For 20 point defects in crystals that contain arsenic, the maximum shift of a host atom, maximum gap near the Fermi level and outward shift of the neighbours were calculated with PBEsol in GPAW 26.7.0, and the results are collected below.

| crystal | crystal structure | defect | max. shift of a host atom (Å) | max. gap near the Fermi level (eV) | mean outward shift of neighbours (Å) |
|---|---|---|---|---|---|
| B3SbAsP | P3m1 | As vacancy, cell of 23 atoms | 0.9 | 0.57 | 0.7 |
| Ga3In4As7 | C2 | As vacancy (next to 2 Ga and 2 In), cell of 27 atoms | 0.9 | 0.40 | -0.2 |
| Al2SbAs | P-4m2 | Sb vacancy, cell of 31 atoms | 0.7 | 0.36 | -0.5 |
| BAs | – | As-on-B antisite, sheet, cell of 32 atoms | 0.6 | 1.11 | 0.0 |
| Al3AsP2 | Imm2 | Al vacancy (next to 2 As and 2 P), cell of 29 atoms | 0.4 | 0.91 | -0.2 |
| In3AsP2 | P3m1 | In vacancy (next to 3 As and 1 P), cell of 23 atoms | 0.4 | 0.25 | -0.4 |
| AlGaInAs3 | Imm2 | Al vacancy, cell of 29 atoms | 0.4 | 0.33 | -0.3 |
| Al5As3P2 | Cm | Al vacancy (site 2 of 5), cell of 29 atoms | 0.3 | 1.06 | -0.2 |
| GaAl3As4 | R3m | Al vacancy (site 3 of 3), −2% biaxial strain in the (0001) plane, cell of 31 atoms | 0.3 | 0.85 | -0.2 |
| Al3Ga2As5 | R3m | Al vacancy (site 3 of 3), cell of 29 atoms | 0.3 | 0.48 | -0.3 |
| KSn2AsBr2 | P-6m2 | As-on-Br antisite, cell of 24 atoms | 0.3 | 0.24 | -0.1 |
| Al6SbAs4P | C222 | Al vacancy (next to 4 As), cell of 23 atoms | 0.2 | 0.81 | -0.1 |
| GaAlAs2 | Cm | Al vacancy (site 2 of 3), cell of 23 atoms | 0.2 | 0.59 | -0.2 |
| Al3As2P | P3m1 | Al vacancy (next to 3 As and 1 P), cell of 23 atoms | 0.2 | 0.97 | -0.2 |
| Ga5SbAs4 | Cm | As-on-Ga antisite (site 5 of 5), cell of 30 atoms | 0.2 | 0.45 | 0.1 |
| AlIn4As4P | Cm | Al-on-In antisite (site 4 of 4), cell of 30 atoms | 0.1 | 0.25 | -0.1 |
| AsP | – | As-on-P antisite (site 3 of 3), sheet, cell of 36 atoms | 0.1 | 0.48 | 0.1 |
| Al2InAsP2 | Imm2 | As-on-In antisite, cell of 30 atoms | 0.1 | 0.43 | 0.0 |
| Al2AsP | P3m1 | P-on-Al antisite (next to 3 As and 1 P), cell of 36 atoms | 0.0 | 0.44 | 0.0 |
| Al2GaAs3 | Cc | Al-on-Ga antisite, cell of 36 atoms | 0.0 | 1.36 | 0.0 |

Sorting the crystals by outward shift of the neighbours leaves their maximum gap near the Fermi level without any recognisable pattern. The maximum gap near the Fermi level ranges from 0.24 eV for the As-on-Br antisite in KSn2AsBr2 up to 1.36 eV for the Al-on-Ga antisite in Al2GaAs3.